Calculations with r2SCAN+D3(BJ) in the unnamed plane-wave code give the maximum gap near the Fermi level and distance to the site's neighbours for the 8 zinc-doped crystals that contain oxygen in the table below.

\begin{tabular}{lrrrr}
\hline
crystal & crystal structure & defect & max. gap near the Fermi level (eV) & mean distance to neighbours (Å) \\
\hline
In2CdO4 & spinel & Zn-doped, cell of 56 atoms & 1.3 & 2.096 \\
TiAl2O5 & Cmcm & Zn-doped, cell of 48 atoms & 3.0 & 2.022 \\
YGaO3 & P6\_3cm & Zn-doped, cell of 30 atoms & 3.3 & 2.025 \\
YAlO3 & R32 & Zn-doped, cell of 40 atoms & 4.7 & 2.185 \\
LaGaSe2O & Pca2\_1 & Zn-doped, cell of 40 atoms & 2.0 & 2.434 \\
AlGa3O6 & R3 & Zn-doped, cell of 40 atoms & 3.9 & 2.047 \\
GaBiTeO6 & P312 & Zn-doped, cell of 54 atoms & 2.8 & 2.057 \\
Ga3InCu4O8 & P2/m & Zn-doped, cell of 32 atoms & 0.7 & 1.917 \\
\hline
\end{tabular}

In this table, the distance to the site's neighbours and the maximum gap near the Fermi level show no clear relation to each other. Averaged over the 3 crystals that contain aluminium, the maximum gap near the Fermi level is 3.9 eV, compared with 2.0 eV for the remaining crystals.